# Transverse speeds of sound of crystals of space group P3_121

Here we compare transverse speeds of sound for 6 crystals of space group P3_121. The values come from calculations with PBE, run in VASP 6.6.1. Mean atomic mass needs no calculation. The formula alone gives it.

| crystal | transverse speed of sound (km/s) | mean atomic mass (u) |
|---|---|---|
| HgTe | 0.940 | 164 |
| HgO | 0.994 | 108 |
| Te | 1.557 | 128 |
| GeO2 | 2.543 | 35 |
| TiO2 | 2.595 | 27 |
| SiO2 | 4.120 | 20 |

- There is a tendency here. Crystals with a higher mean atomic mass mostly show a lower transverse speed of sound.
- Take Te and HgO. Te has the higher mean atomic mass, 128 u against 108 u. But its transverse speed of sound is higher, 1.557 km/s against 0.994 km/s.
- At the top of the range is SiO2, with the highest transverse speed of sound: 4.120 km/s. At the bottom is HgTe, with 0.940 km/s.